## Elastic constant C12 and mean nearest-neighbour distance across crystals of the CsCl type

The table lists elastic constant C12 and mean nearest-neighbour distance for 8 crystals of the CsCl type. All values were calculated with HSE06 in the unnamed plane-wave code.

```
crystal  C12 (GPa)  mean nearest-neighbour distance (Å)
ScCo            66                                 2.68
FeSn            93                                 2.66
CdPd           118                                 2.82
GaPd           131                                 2.67
CuPd           138                                 2.60
AlPd           144                                 2.64
VMo            169                                 2.63
AlFe           287                                 2.46
```

Sort the rows by elastic constant C12, and the mean nearest-neighbour distance mostly falls. Compare CdPd with ScCo. The elastic constant C12 is 118 GPa for CdPd and 66 GPa for ScCo. The mean nearest-neighbour distance is 2.82 Å and 2.68 Å. So CdPd has the higher elastic constant C12 and yet the larger mean nearest-neighbour distance. The largest mean nearest-neighbour distance belongs to CdPd (2.82 Å), and the smallest mean nearest-neighbour distance to AlFe (2.46 Å).